### Crystals that contain strontium: band gaps

The table below gives the band gaps of 13 crystals that contain strontium, calculated with HSE06 in VASP. The crystal structures were relaxed beforehand with r2SCAN, a different method from the one used for the values here. Unlike the other columns, the mean atomic mass is taken from the formula rather than from the calculations.

| crystal | structure | band gap (eV) | mean atomic mass (u) |
|---|---|---|---|
| Sr2PdO3 | Immm | 2.0 | 55 |
| Sr3Cd2O5 | Immm | 1.0 | 57 |
| Sr4Ca | R-3m | 0.0 | 78 |
| BaSrHf2O6 | Fm-3m | 5.2 | 68 |
| SrPt2PbO6 | P-6m2 | 2.4 | 78 |
| Sr2TiSnO6 | Pmm2 | 3.7 | 44 |
| SrO | NiAs type | 4.5 | 52 |
| Sr3Ga2Se6 | I4/mmm | 0.0 | 80 |
| SrTi2PbO6 | P-6m2 | 3.1 | 49 |
| SrCa2Sb2 | P-3m1 | 1.8 | 82 |
| SrBi2S6 | P-31m | 0.7 | 78 |
| SrZrPI | R3m | 0.0 | 84 |
| BaSrZr2O6 | Cmcm | 4.9 | 50 |

Crystals with a higher mean atomic mass tend, on the whole, to have a smaller band gap. An exception is BaSrHf2O6 compared with SrTi2PbO6: although the mean atomic mass of BaSrHf2O6 is higher (68 u against 49 u), its band gap is larger (5.2 eV against 3.1 eV). Averaged over the 8 crystals that contain oxygen, the band gap is 3.4 eV. For the remaining crystals the average is 0.5 eV.